## Calculated elastic constant C11, bulk modulus, Young's modulus and mean nearest-neighbour distance of crystals of three elements

Calculations with PBE+rVV10L in VASP yielded the elastic constant C11, bulk modulus, Young's modulus and mean nearest-neighbour distance of 7 crystals of three elements, which are listed below.

| crystal | structure | C11 (GPa) | bulk modulus (GPa) | Young's modulus (GPa) | mean nearest-neighbour distance (Å) |
|---|---|---|---|---|---|
| Zn2TeSe | P3m1 | 84.0 | 51.4 | 60.29 | 2.52 |
| Sc3GaGe | Pm-3m | 173.5 | 59.5 | 93.65 | 2.71 |
| Sc3GaSi | Pm-3m | 173.8 | 60.6 | 98.68 | 2.68 |
| Ga2AsP | P-4m2 | 141.7 | 71.8 | 113.34 | 2.41 |
| SiCO4 | F-43m | 234.3 | 179.6 | 183.35 | 1.41 |
| Sc3GaC | Pm-3m | 237.9 | 103.4 | 205.71 | 2.42 |
| Ti3InN4 | Pm-3m | 426.8 | 245.1 | 338.95 | 2.19 |

The Young's modulus is highest for Ti3InN4 (338.95 GPa) and lowest for Zn2TeSe (60.29 GPa). The data suggest that the Young's modulus is generally higher in crystals whose bulk modulus is higher.

One departure from the trend involves SiCO4 and Sc3GaC: SiCO4 has the higher bulk modulus of the two (179.6 GPa versus 103.4 GPa) but the lower Young's modulus (183.35 GPa versus 205.71 GPa). Replacing one element by the next member of its group lowers the Young's modulus each time: Sc3GaC 205.71 GPa, Sc3GaSi 98.68 GPa, Sc3GaGe 93.65 GPa.